# Comparison of electron affinity, ionisation energy and band gap across films with (11-20) faces

The values of electron affinity, ionisation energy and band gap shown here for 12 films with (11-20) faces come from PBE+D3 calculations carried out in CP2K 2026.2. Before these calculations, all structures had been relaxed using PBE.

| crystal | crystal structure | film | electron affinity (eV) | ionisation energy (eV) | band gap (eV) |
|---|---|---|---|---|---|
| Cd5Te2Se2S(11-20) | R3m | 8.9 Å | 4.033 | 5.374 | 1.3 |
| GaInSb2(11-20) | P3m1 | 9.1 Å | 3.807 | 4.742 | 0.9 |
| ZnGeO3(11-20) | R3c | 5.1 Å | 5.407 | 6.784 | 1.4 |
| AlGaInN3(11-20) | P3m1 | 8.2 Å | 4.357 | 5.238 | 0.9 |
| ZnAlInO4(11-20) | R3m | 8.2 Å | 4.485 | 6.121 | 1.6 |
| In2PN(11-20) | P3m1 | 3.9 Å | 3.905 | 5.451 | 1.5 |
| LiGaAsI(11-20) | R3m | 6.2 Å | 4.122 | 5.020 | 0.9 |
| Cd5Te4S(11-20) | R3m | 9.2 Å | 4.003 | 5.416 | 1.4 |
| Al2O3(11-20) | R-3c | 9.6 Å | 3.854 | 7.035 | 3.2 |
| GaInAs2(11-20) | R3m | 6.3 Å | 4.540 | 4.984 | 0.4 |
| ZnCdTeSe(11-20) | R3m | 6.6 Å | 3.772 | 5.337 | 1.6 |
| AlInO3(11-20) | R3c | 7.8 Å | 4.982 | 6.674 | 1.7 |

The ionisation energy and the band gap go roughly together in this table, in that a higher ionisation energy usually comes with a larger band gap. This does not hold for ZnGeO3(11-20) and ZnCdTeSe(11-20). The ionisation energy of ZnGeO3(11-20) is higher (6.784 eV against 5.337 eV), but its band gap of 1.4 eV is smaller than the 1.6 eV of ZnCdTeSe(11-20). The mean band gap is 0.8 eV for the 4 crystals that contain gallium and 1.7 eV for all the others.